For 14 films with (010) faces, the table gives the surface energy, minimum direct gap and ionisation energy as calculated with r2SCAN+D3(BJ)-ATM. The calculations were run in the unnamed code.

| crystal | crystal structure | film | surface energy (J/m²) | minimum direct gap (eV) | ionisation energy (eV) |
|---|---|---|---|---|---|
| YNbO4(010) | C2/c | 16.4 Å | 1.4 | 3.906 | 7.407 |
| Nb2Se3(010) | P2_1/m | 3.4 Å | 0.8 | 0.184 | 4.819 |
| ScIn2Cu3O6(010) | C2/m | 9.8 Å | 1.2 | 0.865 | 4.344 |
| BaZnF4(010) | Cmc2_1 | 7.3 Å | 0.4 | 5.409 | 7.633 |
| HfSiO4(010) | Cmmm | 9.8 Å | 1.8 | 1.667 | 7.027 |
| AlGa3As2P2(010) | Cm | 9.8 Å | 1.0 | 1.575 | 5.456 |
| SrCaZn4P4(010) | C2/m | 4.0 Å | 0.9 | 1.952 | 4.420 |
| TaNbO5(010) | P2_1/m | 7.7 Å | 0.9 | 3.435 | 6.754 |
| Ga2O3(010) | Pbcn | 5.0 Å | 1.8 | 1.811 | 6.774 |
| La5As4P(010) | Immm | 6.1 Å | 0.7 | 0.344 | 3.715 |
| SiGeO4(010) | P2_1/c | 4.4 Å | 1.3 | 3.984 | 9.076 |
| YScInN3(010) | Imm2 | 9.5 Å | 1.2 | 1.836 | 3.933 |
| LaTaO4(010) | P2/c | 5.7 Å | 0.8 | 4.902 | 7.083 |
| Ag2S3(010) | Fdd2 | 12.3 Å | 0.3 | 1.676 | 5.463 |

Of all the crystals here, BaZnF4(010) has the largest minimum direct gap (5.409 eV), while Nb2Se3(010) has the smallest (0.184 eV). As a rule, a larger minimum direct gap goes with a higher ionisation energy in this table, with some exceptions. SrCaZn4P4(010) and HfSiO4(010) go against this. The minimum direct gap of SrCaZn4P4(010) is larger (1.952 eV against 1.667 eV), but its ionisation energy is lower than that of HfSiO4(010) (4.420 eV against 7.027 eV). Ga2O3(010) and YScInN3(010) have nearly the same minimum direct gap (1.811 eV and 1.836 eV), but clearly different ionisation energies: 6.774 eV against 3.933 eV.